Take 13 crystals of space group Pmm2 that contain phosphorus. Their shear modulus, lattice parameter a and longitudinal speed of sound, as listed below, were obtained from GFN1-xTB calculations in tblite 0.8.0. The mean atomic mass is the exception among the columns. It follows from the formula alone.

| crystal | shear modulus (GPa) | a (Å) | mean atomic mass (u) | longitudinal speed of sound (km/s) |
|---|---|---|---|---|
| B4SbAsP2 | 116 | 3.35 | 37.73 | 8.00 |
| GaInAsP | 25 | 4.11 | 72.61 | 4.50 |
| AlGa5As4P2 | 28 | 4.03 | 61.44 | 4.48 |
| Al4AsP3 | 36 | 3.93 | 34.47 | 6.63 |
| B3AsP2 | 133 | 3.27 | 28.22 | 9.41 |
| Al5GaAs5P | 30 | 3.96 | 50.85 | 5.25 |
| Al5InP6 | 32 | 3.99 | 36.30 | 6.45 |
| Al3In3AsP5 | 27 | 4.07 | 54.60 | 5.20 |
| Al5GaAs3P3 | 33 | 3.95 | 43.53 | 5.82 |
| In3As2P | 16 | 4.27 | 87.55 | 3.88 |
| Al8As7P | 29 | 3.94 | 48.21 | 5.37 |
| In4As3P | 15 | 4.28 | 89.38 | 3.78 |
| B4PN3 | 250 | 2.75 | 14.53 | 13.79 |

The longitudinal speed of sound and the mean atomic mass tend to go opposite ways. A higher longitudinal speed of sound usually comes with a lower mean atomic mass. There can be exceptions. B4SbAsP2 and Al4AsP3 break the pattern. The longitudinal speed of sound of B4SbAsP2 is higher: 8.00 km/s against 6.63 km/s. But its mean atomic mass is higher: 37.73 u against 34.47 u. B4PN3 has the highest longitudinal speed of sound here, 13.79 km/s. In4As3P has the lowest, 3.78 km/s. 3 of the crystals contain boron. Their average longitudinal speed of sound comes to 10.40 km/s. The other crystals average 5.14 km/s.